**Calculated heat capacity at 300 K, lattice parameter c and maximum zone-centre phonon frequency without LO shift for crystals of space group Cmc2_1**

Below you find the heat capacity at 300 K, lattice parameter c and maximum zone-centre phonon frequency without LO shift for 7 crystals of space group Cmc2_1. The numbers are calculated values. We used PET-OMAD-S in UPET.

| crystal | isobaric heat capacity at 300 K (J/(K·mol of atoms)) | c (Å) | max. phonon at Γ, no LO shift (cm⁻¹) |
|---|---|---|---|
| Cu2SiO3 | 18.41 | 5.018 | 1007.87 |
| Si2N2O | 14.05 | 4.868 | 1055.51 |
| Al3P2N | 19.33 | 5.807 | 624.57 |
| Si2As2O | 20.37 | 6.015 | 844.90 |
| Li2SiO3 | 16.85 | 4.673 | 1005.97 |
| Al2O3 | 16.30 | 4.944 | 1022.15 |
| Si2P2O | 18.98 | 5.830 | 879.58 |

Compare the heat capacity at 300 K with the maximum zone-centre phonon frequency without LO shift. On the whole, a higher heat capacity at 300 K comes with a lower maximum zone-centre phonon frequency without LO shift. Take Cu2SiO3 and Li2SiO3. The heat capacity at 300 K of Cu2SiO3 is higher, 18.41 J/(K·mol of atoms) against 16.85 J/(K·mol of atoms). But its maximum zone-centre phonon frequency without LO shift is higher, 1007.87 cm⁻¹ against 1005.97 cm⁻¹.